## Lattice parameter a, band gap and density of crystals of space group Pn-3m that contain oxygen

We calculate the lattice parameter a, band gap and density of 7 crystals of space group Pn-3m that contain oxygen with r2SCAN+D3(BJ), using VASP, and collect the results below. The formula alone sets the mean atomic mass, so this column is not a calculated result.

```
crystal  mean atomic mass (u)  a (Å)  band gap (eV)  density (g/cm³)
Li2O                     9.96   4.12          3.304              1.4
Cu2O                    47.70   4.24          0.801              6.2
Ag2O                    77.25   4.73          0.263              7.3
Li2O3                   12.38   4.40          0.000              2.4
Ag2O3                   52.75   5.00          0.000              7.0
Cu2O3                   35.02   4.63          0.000              5.9
In2O                    81.88   5.01          0.000              6.5
```

The mean atomic mass and the lattice parameter a mostly increase together across the table. Compare Cu2O and Li2O3. The mean atomic mass of Cu2O is higher, 47.70 u against 12.38 u, yet its lattice parameter a of 4.24 Å is smaller than the 4.40 Å of Li2O3. In2O has the largest lattice parameter a in the table, at 5.01 Å, and Li2O the smallest, at 4.12 Å.